For this exercise we calculated the effective electron masses of 6 crystals of space group P3m1 with LDA (VWN), using FLEUR, and collected the results in the table. The structures used here were not relaxed with the same method: they had been relaxed with PBE+D3(BJ) beforehand. The column with the mean atomic mass comes straight from the formula, not from the calculations.

```
crystal    mean atomic mass (u)  electron mass (mₑ)
SnSeS                      76.6                 0.3
Ga4TeSe2S                  74.6                 0.1
Zr2SeS3                    59.6                 0.6
Be2AsI                     55.0                 0.4
Be2PI                      44.0                 0.5
CaClF                      31.5                 1.3
```

No crystal in the table exceeds CaClF in effective electron mass (1.3 mₑ), and none falls below Ga4TeSe2S (0.1 mₑ). In most cases, the crystal with the larger effective electron mass has the lower mean atomic mass. The tendency does not hold for SnSeS and Ga4TeSe2S. The effective electron mass of SnSeS is larger, 0.3 mₑ against 0.1 mₑ, but its mean atomic mass, 76.6 u, is higher than that of Ga4TeSe2S, 74.6 u. Among the crystals that contain sulfur, 3 in number, the effective electron mass averages 0.3 mₑ. The other crystals average 0.7 mₑ.